# Crystals that contain sulfur: density of states near the Fermi level and density

The table gives calculated values of the density of states near the Fermi level and density for 9 crystals that contain sulfur. The calculations were done in SIESTA 5.4.2 with LDA. The mean atomic mass is included for comparison. It is found from the formula rather than from the calculations.

```
crystal   structure  DOS within 0.2 eV of the Fermi level (states/eV per atom)  density (g/cm³)  mean atomic mass (u)
Hg3TeS2      I4/mmm                                                      0.376           10.145                 132.2
ReWTe2S2      P-6m2                                                      0.372            9.648                 114.9
PtWS4          P2/m                                                      0.469            8.004                  84.5
Ta2PdS6        C2/m                                                      0.145            6.782                  73.4
TiReSeS3       P3m1                                                      0.688            6.391                  68.2
VPtS4          P2/m                                                      0.433            6.181                  62.4
Ti2Se3S        P3m1                                                      0.290            5.138                  60.8
Ti2SeS         Imm2                                                      0.194            5.608                  51.7
V3S4           C2/m                                                      0.669            4.646                  40.2
```

There is a general tendency for the density and the mean atomic mass to rise together, so a higher density usually comes with a higher mean atomic mass. An exception is Ti2SeS: its density is higher than that of Ti2Se3S (5.608 g/cm³ against 5.138 g/cm³), yet its mean atomic mass is lower (51.7 u against 60.8 u). It may seem surprising that Ti2Se3S is less dense than Ti2SeS while having the heavier atoms. The explanation is the volume per atom, which is 19.64 Å³ for Ti2Se3S and 15.30 Å³ for Ti2SeS. Density is the mean atomic mass divided by this volume, and the larger volume outweighs the higher mass. For the crystals that contain selenium, 3 in total, the mean density is 5.712 g/cm³. For the rest it is 7.568 g/cm³.

LDA usually gives volumes slightly smaller than measured ones, and so densities that are slightly too high.